Computed mean nearest-neighbour distance, elastic constant C44 and bulk modulus of crystals that contain cobalt

The table lists the mean nearest-neighbour distance, elastic constant C44 and bulk modulus of 10 crystals that contain cobalt. All values were calculated with MACE-MPA-0 in MACE.

| crystal | mean nearest-neighbour distance (Å) | C44 (GPa) | bulk modulus (GPa) |
|---|---|---|---|
| ZnAlCo (half-Heusler) | 2.447 | 21.29 | 109.3 |
| CoAg3 (R-3m) | 2.779 | 23.22 | 98.8 |
| Al4CoPt (I422) | 2.547 | 42.84 | 130.6 |
| TiAl3Co3W (R-3m) | 2.592 | 55.42 | 159.9 |
| Mn2AlInCo4 (R-3m) | 2.445 | 73.16 | 157.0 |
| Al3CoRh (P3m1) | 2.479 | 74.28 | 140.8 |
| ZrCoSi2Ge2 (R3m) | 2.414 | 84.04 | 116.1 |
| Co2NiRh (R-3m) | 2.528 | 93.03 | 204.1 |
| CoNi2Mo2 (I4mm) | 2.512 | 104.33 | 206.6 |
| Al2CoNiRu (I4mm) | 2.466 | 116.49 | 164.2 |

CoNi2Mo2 came out with the highest bulk modulus (206.6 GPa), while CoAg3 had the lowest (98.8 GPa). Where the bulk modulus was higher, the elastic constant C44 was mostly higher too. An example that did not follow was TiAl3Co3W against ZrCoSi2Ge2. The bulk modulus was 159.9 GPa for TiAl3Co3W and 116.1 GPa for ZrCoSi2Ge2, yet the elastic constant C44 of TiAl3Co3W (55.42 GPa) was lower than that of ZrCoSi2Ge2 (84.04 GPa). Averaged over the 3 crystals that contain nickel, the bulk modulus was 191.6 GPa. For the remaining crystals the mean was 130.4 GPa.